### Calculated maximum zone-centre phonon frequencies without LO shift of crystals that contain cobalt

We calculate the maximum zone-centre phonon frequencies without LO shift of 9 crystals that contain cobalt. We use EAM and run the calculations in LAMMPS 22 Jul 2025. The table below shows the results. No calculation gives the mean atomic mass. We take it from the formula.

```json
[
  {"crystal": "FeCo2Au4", "structure": "R-3m", "max. phonon at Γ, no LO shift (cm⁻¹)": 213.34, "mean atomic mass (u)": 137.4},
  {"crystal": "Co4PdPt5", "structure": "P4/m", "max. phonon at Γ, no LO shift (cm⁻¹)": 229.71, "mean atomic mass (u)": 131.8},
  {"crystal": "CoPt", "structure": "P4/mmm", "max. phonon at Γ, no LO shift (cm⁻¹)": 244.56, "mean atomic mass (u)": 127.0},
  {"crystal": "CoCu3Pt3", "structure": "Imm2", "max. phonon at Γ, no LO shift (cm⁻¹)": 250.84, "mean atomic mass (u)": 119.3},
  {"crystal": "CoCu5Pt", "structure": "Cm", "max. phonon at Γ, no LO shift (cm⁻¹)": 271.41, "mean atomic mass (u)": 81.7},
  {"crystal": "Fe6CoPt", "structure": "P4/mmm", "max. phonon at Γ, no LO shift (cm⁻¹)": 324.52, "mean atomic mass (u)": 73.6},
  {"crystal": "Co3Cu5", "structure": "P-6m2", "max. phonon at Γ, no LO shift (cm⁻¹)": 289.78, "mean atomic mass (u)": 61.8},
  {"crystal": "CoCu", "structure": "Cmme", "max. phonon at Γ, no LO shift (cm⁻¹)": 292.69, "mean atomic mass (u)": 61.2},
  {"crystal": "FeCoNi2", "structure": "R-3m", "max. phonon at Γ, no LO shift (cm⁻¹)": 308.07, "mean atomic mass (u)": 58.0}
]
```

The maximum zone-centre phonon frequency without LO shift ranges from 213.34 cm⁻¹ for FeCo2Au4 to 324.52 cm⁻¹ for Fe6CoPt. The maximum zone-centre phonon frequency without LO shift and the mean atomic mass tend to move in opposite directions. A higher maximum zone-centre phonon frequency without LO shift usually goes with a lower mean atomic mass. CoCu has a maximum zone-centre phonon frequency without LO shift of 292.69 cm⁻¹ and a mean atomic mass of 61.2 u. Fe6CoPt has a higher maximum zone-centre phonon frequency without LO shift, 324.52 cm⁻¹. Its mean atomic mass, 73.6 u, is nonetheless higher. This pair goes against the trend.